The ionisation energy and minimum direct gap of sheets that contain selenium

Using PySCF 2.15.1 at the PBE level, the ionisation energy and minimum direct gap were worked out for 10 sheets that contain selenium, as the table shows. All crystal structures had been relaxed beforehand using PBE+D3(BJ).

```
crystal	form	ionisation energy (eV)	minimum direct gap (eV)
ZrHfSe4	single layer	5.6	0.44
PtSe2	2 layers	4.7	0.83
In2SeS	4 layers	5.6	0.86
BiSbTe2Se	single layer	5.2	1.11
Mo2Se3S	2 layers	5.3	1.33
WMoSe4	single layer	5.2	1.55
MoSe2	single layer	5.3	1.56
WSe2	2 layers	4.9	1.65
WSeS	4 layers	4.4	1.78
Hf3SeS5	single layer	6.4	1.78
```

Among the 3 crystals that contain tungsten, the minimum direct gap averaged 1.66 eV, against 1.13 eV among the rest. Knowing the minimum direct gap of a crystal here said little about its ionisation energy.